Calculated Poisson's ratio, longitudinal speed of sound and volume per atom for crystals of space group Pnma

Listed are 9 crystals of space group Pnma. For each, Poisson's ratio, longitudinal speed of sound and volume per atom were calculated with SevenNet-0, using SevenNet 0.13.0.

| crystal | Poisson's ratio | longitudinal speed of sound (km/s) | volume per atom (Å³) |
|---|---|---|---|
| AlHO2 | 0.22 | 9.57 | 7.5 |
| ZnSiO3 | 0.27 | 8.37 | 8.6 |
| CrHO2 | 0.31 | 7.49 | 8.6 |
| ScHO2 | 0.26 | 7.21 | 10.1 |
| LiZnPO4 | 0.34 | 6.08 | 10.5 |
| NaFeAsO4 | 0.33 | 5.04 | 13.0 |
| Pd2Si | 0.43 | 4.69 | 14.6 |
| NaAgS | 0.30 | 3.09 | 23.8 |
| TlPbBr3 | 0.36 | 1.83 | 35.9 |

The data show a general tendency for longitudinal speed of sound to fall as volume per atom rises. Mean volume per atom: 9.7 Å³ for the 6 crystals that contain oxygen, 24.8 Å³ for the rest.